**Calculated electron affinity, minimum direct gap, ionisation energy and surface energy of films that contain sulfur**

Below are 15 films that contain sulfur with their electron affinity, minimum direct gap, ionisation energy and surface energy. The values come from calculations with PBEsol, run in the unnamed plane-wave code.

```
crystal	crystal structure	film	electron affinity (eV)	minimum direct gap (eV)	ionisation energy (eV)	surface energy (J/m²)
Mg2Zn2CdS5(11-20)	R3m	3.9 Å	3.6	2.6	6.2	0.398
Mg2ZnSe2S(100)	Cmc2_1	12.3 Å	3.5	2.6	6.1	0.496
Zn2CdSe2S(11-20)	P3m1	4.0 Å	3.6	2.3	5.9	0.340
Zn4CdS5(11-20)	R3m	7.7 Å	3.8	2.2	6.1	0.458
HgSO4(100)	Pmn2_1	13.1 Å	6.0	2.0	7.6	0.316
Zn5Te3S2(11-20)	R3m	6.1 Å	3.8	1.9	5.5	0.317
MgHgS2(010)	Cm	10.3 Å	4.4	1.7	6.0	0.431
PbS(001)	rock salt	5.9 Å	2.9	1.5	4.4	0.175
SrS3(010)	Aea2	4.0 Å	3.3	1.5	4.8	0.330
Cd4Se3S(010)	Cm	10.6 Å	4.4	1.5	5.8	0.318
Sc2TeS2(010)	Immm	7.6 Å	4.3	1.2	5.3	0.439
CdHgTeS(11-20)	R3m	6.5 Å	4.4	1.0	5.4	0.225
Al2In2S5O(100)	C2	18.1 Å	4.8	0.9	5.7	0.541
Ag3AsS4(100)	Pmn2_1	15.5 Å	4.8	0.8	5.6	0.318
AgSbS(100)	Pnma	12.3 Å	4.4	0.6	4.7	0.276
```

The largest value of the ionisation energy is 7.6 eV, for HgSO4(100). The smallest is 4.4 eV, for PbS(001). Crystals with a higher ionisation energy mostly have a larger minimum direct gap. The tendency does not hold for Ag3AsS4(100) and PbS(001). The ionisation energy of Ag3AsS4(100) is higher (5.6 eV, against 4.4 eV for PbS(001)). Its minimum direct gap is smaller (0.8 eV, against 1.5 eV).